**Lattice parameter a and formation energy of crystals of space group Im-3: calculated values**

Below are 15 crystals of space group Im-3. Their lattice parameter a and formation energy were computed at the PBE+U level with VASP 6.6.1.

| crystal | a (Å) | formation energy (eV/atom) |
|---|---|---|
| Mn4Ni3AuO12 | 7.382 | -1.315 |
| CaMn4Zn3O12 | 7.387 | -1.919 |
| CaMn4Ni3O12 | 7.323 | -1.769 |
| CaMn3Ni4O12 | 7.367 | -1.567 |
| Cr4Co3AgO12 | 7.392 | -1.654 |
| KMn3Cr4O12 | 7.474 | -2.094 |
| Mn4TlNi3O12 | 7.415 | -1.472 |
| Cr4CdSb3O12 | 7.753 | -1.820 |
| NaMn3Co4O12 | 7.292 | -1.523 |
| CaTi4Cr3O12 | 7.554 | -3.051 |
| DyMn4Cu3O12 | 7.415 | -1.847 |
| SmMn4Cu3O12 | 7.441 | -1.846 |
| MgMn3Cr4O12 | 7.435 | -2.178 |
| Gd12Mn6Sn | 9.938 | 0.044 |
| EuOs4P12 | 8.134 | -0.558 |

The formation energy ranges from -3.051 eV/atom for CaTi4Cr3O12 to 0.044 eV/atom for Gd12Mn6Sn. So Gd12Mn6Sn has the highest value, and CaTi4Cr3O12 has the lowest. Now we compare the lattice parameter a with the formation energy. In this table, no clear relation between them can be seen. Consider only the 5 crystals that contain chromium. Their mean formation energy comes to -2.159 eV/atom. The remaining crystals give a mean of -1.377 eV/atom.

These results do not show which crystals can actually be made. Some of the crystals are known only from calculations.